**Crystals that contain arsenic: band gap, formation energy and density**

Values: band gap, formation energy and density of 8 crystals that contain arsenic, obtained from PBEsol calculations run in VASP. The mean atomic mass follows directly from the formula.

| crystal | structure | band gap (eV) | formation energy (eV/atom) | mean atomic mass (u) | density (g/cm³) |
|---|---|---|---|---|---|
| AgAsF4 | Pmn2_1 | 2.115 | -1.587 | 43.13 | 5.59 |
| Al5InAs6 | Pm | 1.216 | -0.385 | 58.27 | 4.08 |
| Sr6GaAs5 | P6_3/mcm | 0.533 | -1.030 | 80.84 | 4.05 |
| Mg3SbAs | C2/m | 0.389 | -0.468 | 53.92 | 3.81 |
| GaIn6As6P | R3m | 0.000 | -0.190 | 88.51 | 5.43 |
| NiAs2 | fluorite | 0.000 | -0.171 | 69.51 | 7.17 |
| In4B4Bi5As3 | Pmm2 | 0.000 | 0.460 | 110.76 | 7.35 |
| Al4SbAs2N | Pmm2 | 0.000 | -0.320 | 49.19 | 4.07 |

Crystals with a larger band gap mostly have a lower formation energy. Al5InAs6 goes against this: its band gap is larger than that of Sr6GaAs5 (1.216 eV against 0.533 eV), yet its formation energy is higher (-0.385 eV/atom against -1.030 eV/atom).